The 7 films with (111) faces in the table below are compared by their band gap, ionisation energy and electron affinity. Every entry is a calculated value, obtained with PBE as implemented in GPAW 26.7.0.

| crystal | crystal structure | film | band gap (eV) | ionisation energy (eV) | electron affinity (eV) |
|---|---|---|---|---|---|
| C(111) | diamond | 18.6 Å, H-capped | 2.59 | 3.4 | 0.8 |
| Li2S(111) | antifluorite | 9.9 Å | 3.55 | 4.7 | 1.1 |
| BaF2(111) | fluorite | 7.2 Å | 6.01 | 7.2 | 1.2 |
| K2Te(111) | antifluorite | 14.3 Å | 2.07 | 3.5 | 1.5 |
| Si(111) | diamond | 15.7 Å, H-capped | 0.92 | 4.7 | 3.8 |
| Ge(111) | diamond | 10.0 Å, H-capped | 0.35 | 4.5 | 4.2 |
| Cu2O(111) | Pn-3m | 9.9 Å | 0.49 | 4.9 | 4.4 |

A larger band gap usually goes along with a smaller electron affinity, although the pattern is not strict. The tendency does not hold everywhere. For BaF2(111), the band gap is 6.01 eV, above the 2.59 eV of C(111), but the electron affinity of BaF2(111), 1.2 eV, is larger than that of C(111), 0.8 eV. The band gap ranges from 0.35 eV for Ge(111) to 6.01 eV for BaF2(111).